Below are the minimum direct gaps of 14 crystals that contain aluminium. They were calculated with PBEsol. The program was FLEUR. Before these calculations, the structures were relaxed with another method. That method was PBE. Mean atomic mass comes directly from the formula. The calculations do not produce it.

```
crystal             minimum direct gap (eV)  mean atomic mass (u)
ScAlBi2 (R3m)                          0.41                 122.5
Al2SbP (P-4m2)                         0.54                  51.7
NbAlSn2O6 (P4/mmm)                     0.56                  45.3
Al3P2N (I-4m2)                         0.76                  26.2
ScAlSb2 (R3m)                          1.21                  78.9
AlInP2 (P3m1)                          1.22                  50.9
Al2SnPbO6 (Imm2)                       1.59                  47.6
SrTiAl2O6 (I-42m)                      1.65                  28.5
Al3As2P (I-4m2)                        1.74                  43.6
Al2AsP (R3m)                           2.04                  40.0
AlGa5N6 (P31m)                         2.04                  38.3
AlB2N3 (Imm2)                          3.15                  15.1
ScAl3N4 (P-43m)                        3.57                  22.7
AlF3 (R-3c)                            7.44                  21.0
```

Crystals with a higher mean atomic mass mostly have a smaller minimum direct gap. Al3As2P and Al3P2N form an exception. Al3As2P has the higher mean atomic mass of the two, with 43.6 u against 26.2 u. Its minimum direct gap, however, is larger, with 1.74 eV against 0.76 eV. ScAlSb2 and NbAlSn2O6 form another exception. ScAlSb2 has the higher mean atomic mass, at 78.9 u against 45.3 u. Yet its minimum direct gap is larger, at 1.21 eV against 0.56 eV. The largest minimum direct gap belongs to AlF3. The smallest minimum direct gap belongs to ScAlBi2. The calculations do not settle whether all of these crystals can be made. Some of them are purely hypothetical.